### Table of volume per atom and formation energy for crystals that contain titanium

This table holds calculated values, not measured ones: the volume per atom and formation energy of 12 crystals that contain titanium, obtained with PBEsol in Quantum ESPRESSO 7.5.

```
crystal      structure  volume per atom (Å³)  formation energy (eV/atom)
TiSi       zinc blende                 23.39                      0.6747
Ti4CN            I-4m2                 12.68                     -1.0778
ScTi6W           P-6m2                 17.02                      0.1085
Ti2HC             R-3m                  9.70                     -0.7956
HfTiMo2N4         P2/m                 10.17                     -1.1581
HfTi3Si4        Pmc2_1                 15.10                     -0.8508
TiGaO3             R3c                 10.20                     -2.3477
Zr2Ti3Nb         P-6m2                 18.46                      0.1100
TiNb2        CdI2 type                 17.11                      0.0025
Ti3TaO8           Pmmm                 10.73                     -3.0383
TiNb2CN2         P-6m2                 10.49                     -1.0730
Ti2Ga         P6_3/mmc                 15.58                     -0.4475
```

The largest volume per atom in the table belongs to TiSi, at 23.39 Å³, and the smallest to Ti2HC, at 9.70 Å³. As a tendency, the formation energy and the volume per atom rise together in this table. Ti2HC and Ti3TaO8 go against this: with -0.7956 eV/atom against -3.0383 eV/atom, Ti2HC has the higher formation energy, while its volume per atom (9.70 Å³) is smaller than that of Ti3TaO8 (10.73 Å³). If I take the 3 crystals that contain carbon, their volumes per atom average 10.96 Å³. For the rest of the table the average is 15.31 Å³.